Calculations with PET-OMat-S in UPET 0.3.1 gave the density and mean nearest-neighbour distance of 10 crystals of four elements, which are collected in the table below. Unlike the other columns, the mean atomic mass was taken from the formula rather than calculated.

```
crystal	structure	mean atomic mass (u)	density (g/cm³)	mean nearest-neighbour distance (Å)
Sm2VZnO6	P4/mmm	51.3	7.2	2.0627
ScCuW2O8	C2/c	50.3	7.0	1.9309
GaIn3SbN3	Pm	72.2	6.5	2.0874
Ni2PdRuGe4	Pm	76.9	8.6	2.4322
GaInGeSe4	I-4m2	81.9	5.6	2.6106
Ga2In3As2N3	Imm2	67.6	6.0	2.2488
Li2NbBiO6	Amm2	41.2	4.4	1.9515
Ca2SnPBr3	P4/mmm	67.1	3.7	2.9313
NiCu5AgPt	Pmm2	84.9	10.9	2.5553
HfNb2WO8	Pmmm	56.3	7.5	2.0636
```

The mean nearest-neighbour distance and the mean atomic mass generally rose together: a larger mean nearest-neighbour distance mostly went with a higher mean atomic mass. This tendency did not hold for Ca2SnPBr3 and Ni2PdRuGe4. Although Ca2SnPBr3 had the larger mean nearest-neighbour distance (2.9313 Å against 2.4322 Å), its mean atomic mass of 67.1 u was lower than the 76.9 u of Ni2PdRuGe4. The mean atomic mass of Sm2VZnO6 was 51.3 u and that of GaIn3SbN3 was 72.2 u, a clear difference, while their mean nearest-neighbour distance was nearly equal at 2.0627 Å and 2.0874 Å.